Defect formation energy, density of states near the Fermi level and maximum shift of a host atom across point defects in crystals that contain lanthanum

The numbers in this table are calculated, not measured: defect formation energy, density of states near the Fermi level and maximum shift of a host atom for 10 point defects in crystals that contain lanthanum, from r2SCAN runs in the unnamed plane-wave code.

| crystal | crystal structure | defect | defect formation energy (eV) | DOS within 0.4 eV of the Fermi level (states/eV per atom) | max. shift of a host atom (Å) |
|---|---|---|---|---|---|
| La2Al2I | P6_3/mmc | La vacancy, cell of 29 atoms | 2.778 | 0.461 | 0.086 |
| LaPt3Si | P4mm | Si vacancy, cell of 29 atoms | 2.524 | 0.376 | 0.125 |
| LaRu4P12 | Im-3 | Ru-on-P antisite, cell of 34 atoms | 3.081 | 0.264 | 0.170 |
| LaOs4As12 | Im-3 | As vacancy, cell of 33 atoms | 3.063 | 0.174 | 0.229 |
| La3Pd4 | R-3 | O interstitial, cell of 29 atoms | -3.877 | 0.512 | 0.239 |
| LaIrSi3 | I4mm | Ir vacancy, cell of 24 atoms | 3.992 | 0.322 | 0.262 |
| CaLaSn | P6_3/mmc | Sn-on-Ca antisite, cell of 36 atoms | 0.281 | 0.611 | 0.366 |
| La2InNi2 | P4/mbm | In vacancy, cell of 29 atoms | 1.647 | 0.698 | 0.371 |
| La2CuIr4Si3 | P-4m2 | Si vacancy (5-fold site), cell of 29 atoms | 3.734 | 0.447 | 0.549 |
| LaRh3B2 | P6/mmm | La-on-Rh antisite, cell of 36 atoms | 3.377 | 0.366 | 0.911 |

Maximum shift of a host atom and defect formation energy look unrelated in this set, at least as far as we can tell from the table.

We treat the defects as neutral and give their energies for exchange of atoms with the pure elements.